**Young's modulus, longitudinal speed of sound and lattice parameter c of crystals of space group P2/c that contain oxygen**

All values in the table are calculated results: the Young's modulus, longitudinal speed of sound and lattice parameter c of 8 crystals of space group P2/c that contain oxygen, obtained with PBEsol in the unnamed code.

| crystal | Young's modulus (GPa) | longitudinal speed of sound (km/s) | c (Å) |
|---|---|---|---|
| NbTlO4 | 126 | 5.122 | 5.212 |
| LaNbO4 | 154 | 6.069 | 5.456 |
| LaTaO4 | 165 | 5.427 | 5.455 |
| LuNbO4 | 179 | 5.684 | 5.224 |
| YNbO4 | 182 | 6.694 | 5.283 |
| ScTaO4 | 196 | 6.380 | 5.093 |
| NbGaO4 | 209 | 7.226 | 4.949 |
| TaGaO4 | 235 | 6.350 | 4.966 |

When we compare the lattice parameter c with the Young's modulus, we see that a larger lattice parameter c usually comes with a lower Young's modulus. One case that goes against this is LaTaO4 compared with NbTlO4. With a lattice parameter c of 5.455 Å against 5.212 Å, LaTaO4 has the larger lattice parameter c, but its Young's modulus of 165 GPa is higher than the 126 GPa of NbTlO4.